### Calculated outward shift of the neighbours, density of states near the Fermi level and maximum shift of a host atom of nitrogen vacancies in crystals that contain nitrogen

Below are 9 nitrogen vacancies in crystals that contain nitrogen. For each, the outward shift of the neighbours, density of states near the Fermi level and maximum shift of a host atom were calculated. The calculations used PBE in the unnamed code.

```json
[
  {"crystal": "Hf2TiNb3N6", "crystal structure": "P3m1", "defect": "N vacancy (site 3 of 6), cell of 47 atoms", "mean outward shift of neighbours (Å)": -0.001, "DOS within 0.4 eV of the Fermi level (states/eV per atom)": 0.38, "max. shift of a host atom (Å)": 0.065},
  {"crystal": "ZrHfN2", "crystal structure": "C2/m", "defect": "N vacancy (next to 4 Hf and 2 Zr), cell of 31 atoms", "mean outward shift of neighbours (Å)": 0.041, "DOS within 0.4 eV of the Fermi level (states/eV per atom)": 0.33, "max. shift of a host atom (Å)": 0.061},
  {"crystal": "WMoN2", "crystal structure": "Pmm2", "defect": "N vacancy (next to 2 Mo and 4 W), cell of 31 atoms", "mean outward shift of neighbours (Å)": -0.026, "DOS within 0.4 eV of the Fermi level (states/eV per atom)": 0.48, "max. shift of a host atom (Å)": 0.057},
  {"crystal": "Zr3CN2", "crystal structure": "C2/m", "defect": "N vacancy (site 3 of 3), cell of 23 atoms", "mean outward shift of neighbours (Å)": 0.059, "DOS within 0.4 eV of the Fermi level (states/eV per atom)": 0.31, "max. shift of a host atom (Å)": 0.066},
  {"crystal": "ZrHf5TiN7", "crystal structure": "R3m", "defect": "N vacancy (site 5 of 7), cell of 41 atoms", "mean outward shift of neighbours (Å)": 0.035, "DOS within 0.4 eV of the Fermi level (states/eV per atom)": 0.34, "max. shift of a host atom (Å)": 0.044},
  {"crystal": "Hf2TiCN2", "crystal structure": "I4/mmm", "defect": "N vacancy, cell of 29 atoms", "mean outward shift of neighbours (Å)": 0.054, "DOS within 0.4 eV of the Fermi level (states/eV per atom)": 0.29, "max. shift of a host atom (Å)": 0.080},
  {"crystal": "HfN", "crystal structure": "I4/mmm", "defect": "N vacancy, +0.75% biaxial strain in the (001) plane, cell of 31 atoms", "mean outward shift of neighbours (Å)": -0.011, "DOS within 0.4 eV of the Fermi level (states/eV per atom)": 0.33, "max. shift of a host atom (Å)": 0.033},
  {"crystal": "W2MoN3", "crystal structure": "R32", "defect": "N vacancy, cell of 23 atoms", "mean outward shift of neighbours (Å)": -0.025, "DOS within 0.4 eV of the Fermi level (states/eV per atom)": 0.46, "max. shift of a host atom (Å)": 0.059},
  {"crystal": "Ti2N", "crystal structure": "P4_2/mnm", "defect": "N vacancy, cell of 23 atoms", "mean outward shift of neighbours (Å)": 0.030, "DOS within 0.4 eV of the Fermi level (states/eV per atom)": 0.64, "max. shift of a host atom (Å)": 0.064}
]
```

Crystals with a higher density of states near the Fermi level mostly have a smaller outward shift of the neighbours. The N vacancy in Ti2N is an exception. Its density of states near the Fermi level is higher than that of the N vacancy in HfN, 0.64 states/eV per atom against 0.33 states/eV per atom. Yet its outward shift of the neighbours is larger, 0.030 Å against -0.011 Å. In outward shift of the neighbours, the N vacancy in Zr3CN2 leads the table with 0.059 Å. The N vacancy in WMoN2 comes last with -0.026 Å.